## Volume per atom and density for a set of crystals that contain arsenic

The table lists the volume per atom and density of 8 crystals that contain arsenic, calculated with PBE in VASP 6.6.1. The mean atomic mass in the table is taken from the chemical formula, not from the calculations.

```
crystal     structure  volume per atom (Å³)  mean atomic mass (u)  density (g/cm³)
Fe3NiAs4           Pm                 13.53                 65.74             8.07
Ga2TlAs3        I-4m2                 26.32                 94.77             5.98
CsKCr4As4        C2/m                 21.00                 67.97             5.37
Ga3AsP2          P4mm                 18.57                 57.67             5.16
Al3InSbAs3        R3m                 26.50                 67.79             4.25
Y3ZnTlAsP3        R3m                 30.87                 78.26             4.21
Mg3Zn3As4       P-42m                 22.44                 56.87             4.21
Al2SbAs          Pmm2                 26.74                 62.66             3.89
```

In most cases, a higher density goes with a smaller volume per atom. The tendency does not hold for Ga2TlAs3 and Ga3AsP2. Although Ga2TlAs3 has the higher density, 5.98 g/cm³ compared with 5.16 g/cm³, its volume per atom of 26.32 Å³ is larger than the 18.57 Å³ of Ga3AsP2. Ga2TlAs3 is the denser of the two, although its volume per atom is larger than that of Ga3AsP2. The reason is the mean atomic mass, which is 94.77 u for Ga2TlAs3 against 57.67 u for Ga3AsP2. Of the crystals listed, Y3ZnTlAsP3 has the largest volume per atom (30.87 Å³) and Fe3NiAs4 the smallest volume per atom (13.53 Å³).

The densities here are likely slightly low, as PBE usually overestimates volumes by a small amount. Whether every crystal listed here can be synthesized is not shown by calculations of this kind. Some are known only as hypothetical structures.